Below are change in volume per atom and maximum gap near the Fermi level of 10 point defects in crystals that contain oxygen. None of the values is measured. They were computed in the unnamed plane-wave code with r2SCAN+D3(BJ)-ATM.

| crystal | crystal structure | defect | change in volume (%) | max. gap near the Fermi level (eV) |
|---|---|---|---|---|
| In2O3 | R-3c | V-doped, cell of 40 atoms | −1.29 | 2.1 |
| Mg5ZnO6 | Amm2 | Na-doped, cell of 48 atoms | 0.74 | 3.1 |
| LiNb3O8 | Cmcm | Zn-doped, cell of 48 atoms | 0.19 | 3.1 |
| Sr3V2O8 | R-3m | Lu-doped, cell of 26 atoms | −2.42 | 3.5 |
| SnO2 | rutile | 25% Pd | −2.89 | 0.5 |
| Ba2In2O5 | Ima2 | Ge-doped, cell of 36 atoms | −2.62 | 1.3 |
| ZrO2 | P2_1/c | Sc-doped, cell of 24 atoms | −0.01 | 4.3 |
| CaAl2O4 | P2_1/m | Na-doped, cell of 28 atoms | 0.06 | 6.1 |
| LaTaO4 | Cmc2_1 | Nb-doped, cell of 24 atoms | −0.05 | 3.7 |
| Cu2O | Pn-3m | 12.5% Be | −7.95 | 0.3 |

Sorting by maximum gap near the Fermi level roughly sorts by change in volume per atom too. The crystals with a larger maximum gap near the Fermi level mostly show a larger change in volume per atom. Compare Sc-doped ZrO2 with Na-doped Mg5ZnO6. The maximum gap near the Fermi level of Sc-doped ZrO2 is larger, at 4.3 eV against 3.1 eV. The change in volume per atom of Sc-doped ZrO2 is smaller, at −0.01 % against 0.74 %. This breaks the trend. Na-doped Mg5ZnO6 has the largest change in volume per atom in the table: 0.74 %. Cu2O with 12.5% Be has the smallest: −7.95 %.